# Computed minimum direct gap and formation energy for crystals that contain strontium

This brief covers 7 crystals that contain strontium. Their minimum direct gap and formation energy, as listed in the table, were calculated with r2SCAN in GPAW.

```
crystal	structure	minimum direct gap (eV)	formation energy (eV/atom)
SrAlSnH	P3m1	1.497	-0.5467
SrMoSe4	I4_1/a	0.589	-0.9305
SrHf2PbO6	P4/mmm	3.711	-3.1621
KSrZrNbO6	F-43m	2.847	-3.2024
Sr3Zr2HfO9	P4/mmm	4.300	-3.5761
BaSrZr2O6	Cmcm	3.973	-3.5858
BaSrF4	P4/nmm	7.400	-4.1712
```

A larger minimum direct gap is, for the most part, accompanied by a lower formation energy. SrAlSnH and SrMoSe4 run against this tendency. The minimum direct gap of SrAlSnH is larger (1.497 eV against 0.589 eV), yet its formation energy is higher (-0.5467 eV/atom against -0.9305 eV/atom).

Averaged over the 4 crystals that contain oxygen, the formation energy is -3.3816 eV/atom. For the remaining crystals the mean is -1.8828 eV/atom. The formation energy ranges from -4.1712 eV/atom for BaSrF4 to -0.5467 eV/atom for SrAlSnH. Whether all of these crystals can be made is not addressed by calculations of this type, and some of them are purely hypothetical.